Density of states near the Fermi level and outward shift of the neighbours of point defects in crystals that contain molybdenum

I calculated the density of states near the Fermi level and outward shift of the neighbours of 7 point defects in crystals that contain molybdenum with PBEsol, using VASP 6.6.1, and the values are collected in the table below.

```
crystal    crystal structure                                       defect  DOS within 0.4 eV of the Fermi level (states/eV per atom)  mean outward shift of neighbours (Å)
Al5CuWMo              P4/mmm           Al-on-W antisite, cell of 32 atoms                                                      0.339                                 0.013
WMoN2               P6_3/mmc                 Mo vacancy, cell of 31 atoms                                                      0.368                                 0.020
Ba2TiMoO6             P4/mmm          Ti-on-Ba antisite, cell of 30 atoms                                                      0.394                                -0.049
PtMoO4                  Cmmm                 Mo vacancy, cell of 23 atoms                                                      0.440                                 0.136
Mo5As4                  I4/m  Mo vacancy (12-fold site), cell of 26 atoms                                                      0.584                                -0.022
Pt2Mo                   Immm          Pt-on-Mo antisite, cell of 27 atoms                                                      0.669                                 0.033
HfMo2            cubic Laves                 Mo vacancy, cell of 23 atoms                                                      0.779                                -0.126
```

The spread in outward shift of the neighbours is set by the Mo vacancy in PtMoO4, at 0.136 Å, and the Mo vacancy in HfMo2, at -0.126 Å. Density of states near the Fermi level and outward shift of the neighbours don't seem to be connected here in any obvious way.